Calculated mean nearest-neighbour distance and ionisation energy of films with (010) faces that contain sulfur

The table below lists the mean nearest-neighbour distance and ionisation energy of 9 films with (010) faces that contain sulfur, all calculated with LDA in VASP.

```
crystal          crystal structure                     film  mean nearest-neighbour distance (Å)  ionisation energy (eV)
Na2SO4(010)                   Fddd                    7.1 Å                               1.6966                     6.7
MgZn2S3(010)                    Cc                   17.2 Å                               2.2970                     6.2
HfSnS3(010)                   Pnma                    7.4 Å                               2.4042                     6.1
ZnCdHgS3(010)                 Imm2                    7.9 Å                               2.3638                     5.9
MgZn2SeS2(010)                   –  12 Å, Se at the surface                               2.3143                     5.8
Sb4Te3S3(010)                 C2/m                    4.1 Å                               2.5412                     5.1
BiSb3Te4S2(010)                 Cm                    4.2 Å                               2.6174                     4.9
MgZn2TeS2(010)                   –  12 Å, Te at the surface                               2.3425                     4.7
K2PtS2(010)                   Immm                   13.7 Å                               2.6145                     4.2
```

Na2SO4(010) comes out with the highest ionisation energy, at 6.7 eV, while K2PtS2(010) has the lowest ionisation energy, at 4.2 eV. There is a rough trend that the mean nearest-neighbour distance is smaller where the ionisation energy is higher. The trend breaks for HfSnS3(010) and MgZn2SeS2(010). HfSnS3(010) has an ionisation energy of 6.1 eV and MgZn2SeS2(010) one of 5.8 eV, yet the mean nearest-neighbour distance is 2.4042 Å for HfSnS3(010) and 2.3143 Å for MgZn2SeS2(010), so larger for HfSnS3(010).